For 17 indium-doped crystals, the change in volume per atom and distance to the site's neighbours were calculated with PBEsol in Quantum ESPRESSO, and the results are collected below.

```
crystal     crystal structure                                                               defect  change in volume (%)  mean distance to neighbours (Å)
ZnHgSe2                   R3m   In-doped, −1% biaxial strain in the (0001) plane, cell of 28 atoms                  0.71                             2.60
Sr2HfTiO6                I4/m                                           In-doped, cell of 40 atoms                  2.24                             2.10
ZnAu2SnTe4              I-42m                                           In-doped, cell of 32 atoms                 -0.50                             2.81
ZnCd2Te3                 P3m1                                           In-doped, cell of 24 atoms                  3.13                             2.92
CdSe              zinc blende                                           In-doped, cell of 32 atoms                  1.08                             2.69
LiZnSb                 P6_3mc                                           In-doped, cell of 24 atoms                  3.38                             2.95
YAgAu4                  F-43m                                           In-doped, cell of 24 atoms                  0.93                             2.72
Hg2TeSe                   R3m                                           In-doped, cell of 28 atoms                  0.67                             2.71
WMoN2                    P3m1                                           In-doped, cell of 32 atoms                  1.32                             2.27
MgZnGe2O6                  R3                                           In-doped, cell of 40 atoms                  3.06                             2.10
AlP               zinc blende                                           In-doped, cell of 32 atoms                  1.29                             2.51
VMn                 CsCl type                                           In-doped, cell of 32 atoms                  1.83                             2.57
Ti3Al                P6_3/mmc                                           In-doped, cell of 24 atoms                  1.39                             2.88
WSi2                     Immm  In-doped, −0.5% biaxial strain in the (100) plane, cell of 27 atoms                  1.27                             2.67
CdO               zinc blende                                           In-doped, cell of 32 atoms                 -0.05                             2.08
CaHg                CsCl type                                           In-doped, cell of 32 atoms                  0.44                             3.26
ZnCdO2                   P3m1                                           In-doped, cell of 32 atoms                 -0.25                             2.06
```

Knowing the change in volume per atom of one of these crystals tells us little about its distance to the site's neighbours. The distance to the site's neighbours ranges from 2.06 Å for In-doped ZnCdO2 up to 3.26 Å for In-doped CaHg.